## Calculated Fermi velocity and density of states near the Fermi level of crystals of four elements

Below you will find 10 crystals of four elements, together with their Fermi velocity and density of states near the Fermi level. These numbers were calculated using GPAW and LDA. These calculations start from crystal structures that had been relaxed with another method, namely r2SCAN. Only the mean atomic mass column was not calculated in this way: it is taken from the formula.

```
crystal          mean atomic mass (u)  mean Fermi velocity (×10⁵ m/s)  DOS within 0.2 eV of the Fermi level (states/eV per atom)
ZrVCN (R3m)                      42.0                           3.898                                                       0.46
TiNbSiC (R3m)                    45.2                           4.046                                                       0.62
TiMoSiC (R3m)                    46.0                           3.371                                                       0.77
MgNiPI (Pmm2)                    60.2                           3.367                                                       0.77
MgCoPI (Pmm2)                    60.3                           2.260                                                       0.79
NbAlCuRu (Pmmm)                  71.1                           5.055                                                       0.52
ZrHfCN (R3m)                     73.9                           8.362                                                       0.25
HfWSiC (R3m)                    100.6                           3.543                                                       0.31
ZrPbPI (R3m)                    114.1                           2.288                                                       0.66
LaLuBiAs (R3m)                  149.4                           5.497                                                       0.18
```

The density of states near the Fermi level ranges from 0.18 states/eV per atom for LaLuBiAs up to 0.79 states/eV per atom for MgCoPI. In most cases, a crystal whose density of states near the Fermi level is higher has a lower Fermi velocity. Compared with HfWSiC, TiNbSiC has the higher density of states near the Fermi level (0.62 states/eV per atom against 0.31 states/eV per atom), yet its Fermi velocity of 4.046 ×10⁵ m/s is higher than the 3.543 ×10⁵ m/s of HfWSiC. Averaged over the 3 crystals that contain phosphorus, the density of states near the Fermi level is 0.74 states/eV per atom, compared with 0.44 states/eV per atom for the remaining crystals. Whether every one of these crystals can be made is not something these calculations reveal, and some exist only on paper.